Each of the 10 crystals that contain calcium in the table was calculated with rVV10 in VASP, and the table gives the resulting volume per atom, formation energy, density and band gap.

```
crystal,volume per atom (Å³),formation energy (eV/atom),density (g/cm³),band gap (eV)
Ca2Hg2SbAs (P4mm),31.93,-0.528,5.88,0.00
Ca2In2SbAs (P4mm),30.31,-0.549,4.62,0.00
Ca2Bi2Te5 (P-3m1),36.55,-0.590,5.74,0.00
Ca2Al2Se5 (P-3m1),26.67,-1.329,3.66,0.50
CaHfBr6 (Pmma),27.73,-1.789,5.23,1.01
ThCa2HfBr12 (Pmm2),28.86,-1.946,5.21,1.13
SrCaTeS (R3m),30.08,-1.979,3.97,1.44
ThCaBr6 (Pmma),29.72,-2.131,5.25,2.09
CaMoGeO6 (P312),12.69,-2.302,4.43,1.74
Ca2TiSnO6 (P4mm),13.65,-2.807,4.17,2.00
```

Crystals with a larger band gap tend to have a lower formation energy, though not in every case. The tendency does not hold for ThCaBr6 and CaMoGeO6. Although the band gap of ThCaBr6 is larger (2.09 eV compared with 1.74 eV), its formation energy of -2.131 eV/atom is higher than the -2.302 eV/atom of CaMoGeO6.